Calculated bulk modulus and mean nearest-neighbour distance in crystals of three elements

Calculations with SevenNet-l3i5 in SevenNet gave bulk modulus and mean nearest-neighbour distance for 8 crystals of three elements. The table collects the results. The mean atomic mass is not a calculated result. It follows from the formula.

| crystal | structure | bulk modulus (GPa) | mean atomic mass (u) | mean nearest-neighbour distance (Å) |
|---|---|---|---|---|
| Hf2NiRu | Heusler | 179 | 129 | 2.7917 |
| CuAuSn2 | Pnnm | 75 | 124 | 2.7292 |
| Lu3In2P5 | C2/m | 89 | 91 | 2.7507 |
| Si4Ge5Sn | Cm | 70 | 59 | 2.4426 |
| Lu2YF9 | P-3m1 | 92 | 51 | 2.2197 |
| VCo3Si4 | R3 | 195 | 43 | 2.3309 |
| Sc5Ga2N7 | C2/m | 192 | 33 | 2.1765 |
| TiSiO4 | Pnc2 | 231 | 23 | 1.7930 |

- Of the crystals in the table, TiSiO4 has the highest bulk modulus, at 231 GPa. The lowest bulk modulus belongs to Si4Ge5Sn, at 70 GPa.
- In most pairs of crystals, the one with the higher mean atomic mass has the lower bulk modulus.
- Compare Hf2NiRu with Si4Ge5Sn. The mean atomic mass of Hf2NiRu is higher: 129 u against 59 u. The bulk modulus of Hf2NiRu is higher: 179 GPa against 70 GPa.